### Point defects in crystals that contain cadmium: maximum gap near the Fermi level, distance to the site's neighbours and change in volume per atom

This table gives maximum gap near the Fermi level, distance to the site's neighbours and change in volume per atom for 18 point defects in crystals that contain cadmium, all values calculated with LDA in SIESTA.

```
crystal      crystal structure                                                                defect  max. gap near the Fermi level (eV)  mean distance to neighbours (Å)  change in volume (%)
Zn3Cd2Te5                I-4m2                                                                 20% I                               0.489                            2.931                 5.689
Mg2ZnCdO4                 P3m1                                                              6.25% Cl                               0.742                            2.365                 4.402
CdZnS2                    P3m1                                                               5.56% I                               1.466                            2.830                 3.732
Zn3CdSe2S2                P3m1                                                              8.33% In                               0.627                            2.603                 2.968
ZnCdTe2                  P-4m2                                                              12.5% Bi                               0.962                            3.024                 2.580
CdHgS2                      Cm                                                              8.33% Cl                               0.226                            2.742                 2.263
Cd5Se2S3                   R3m                                                              11.1% Cl                               0.463                            2.731                 1.922
MgZn2CdS4                 Amm2                                            In-doped, cell of 32 atoms                               1.604                            2.613                 1.767
CdS                zinc blende                                            Se-doped, cell of 32 atoms                               1.090                            2.584                 0.785
Cd2SeS                    P3m1  Hg-doped, −2.4% biaxial strain in the (0001) plane, cell of 36 atoms                               0.687                            2.578                 0.095
ZnCd3Se4                 P-43m                                            Li-doped, cell of 32 atoms                               0.906                            2.462                -0.222
CdTe                       R3m                       6.25% Cl, +1% biaxial strain in the (111) plane                               0.409                            2.775                -0.467
Mg3ZnCd2Se6                 Cm                                                               16.7% P                               1.234                            2.487                -1.327
CdSnP2                   I-42d                                            Ga-doped, cell of 40 atoms                               0.528                            2.361                -1.332
CdP2                    Pna2_1                                            Zn-doped, cell of 24 atoms                               1.316                            2.399                -1.861
HgCdTe2                    R3m                                            Li-doped, cell of 28 atoms                               0.350                            2.658                -1.908
CdAs2                   I4_122                                            Zn-doped, cell of 24 atoms                               0.304                            2.537                -1.972
Cd4PbSe5                  Imm2                                                              12.5% Al                               0.803                            2.404                -4.562
```

The maximum gap near the Fermi level ranges from 0.226 eV for CdHgS2 with 8.33% Cl to 1.604 eV for In-doped MgZn2CdS4. The table shows no clear relation between distance to the site's neighbours and maximum gap near the Fermi level. Averaged over the 3 crystals that contain magnesium, the maximum gap near the Fermi level is 1.193 eV, compared with 0.708 eV for the rest.